Below, 14 point defects in crystals that contain boron are compared by their change in volume per atom, distance to the site's neighbours and density of states near the Fermi level. Every entry is a calculated result, obtained with r2SCAN+rVV10 in the unnamed code.

| crystal | crystal structure | defect | change in volume (%) | mean distance to neighbours (Å) | DOS within 0.4 eV of the Fermi level (states/eV per atom) |
|---|---|---|---|---|---|
| YB4 | P4/mbm | Ca-doped, cell of 40 atoms | 0.3 | 2.82 | 0.116 |
| Fe5SiB2 | I4/mcm | C-doped, cell of 32 atoms | -0.1 | 2.12 | 0.534 |
| WB2 | P6_3/mmc | Mn-doped, cell of 48 atoms | -0.9 | 2.30 | 0.264 |
| Al4B4AsN7 | Pm | 14.3% C | 1.1 | 1.51 | 0.029 |
| Co2B | I4/mcm | P-doped, cell of 24 atoms | 2.8 | 2.20 | 0.704 |
| Ru2B3 | P6_3/mmc | Ni-doped, cell of 40 atoms | -0.6 | 2.13 | 0.219 |
| ThNi2B2C | I4/mmm | Fe-doped, cell of 30 atoms | -0.1 | 2.05 | 0.478 |
| Mo5SiB2 | I4/mcm | 10% Cr | -2.2 | 2.34 | 0.623 |
| Fe2B | I4/mcm | C-doped, cell of 24 atoms | -0.3 | 2.16 | 0.458 |
| NiB | Cmcm | 25% Cu | 3.0 | 2.19 | 0.336 |
| ThCr2B6 | Immm | 5.56% F | 2.8 | 2.09 | 0.427 |
| VB2 | P6/mmm | Ti-doped, cell of 24 atoms | 1.2 | 2.31 | 0.364 |
| MgB2 | P6/mmm | Zn-doped, cell of 72 atoms | -0.3 | 2.48 | 0.203 |
| Ni2B | I4/mcm | N-doped, cell of 24 atoms | 0.6 | 2.15 | 0.624 |

The change in volume per atom ranges from -2.2 % for Mo5SiB2 with 10% Cr to 3.0 % for NiB with 25% Cu. There is no discernible relation between the distance to the site's neighbours and the change in volume per atom in these data. The distance to the site's neighbours hardly separates Fe-doped ThNi2B2C (2.05 Å) from ThCr2B6 with 5.56% F (2.09 Å). The change in volume per atom does, with -0.1 % against 2.8 %.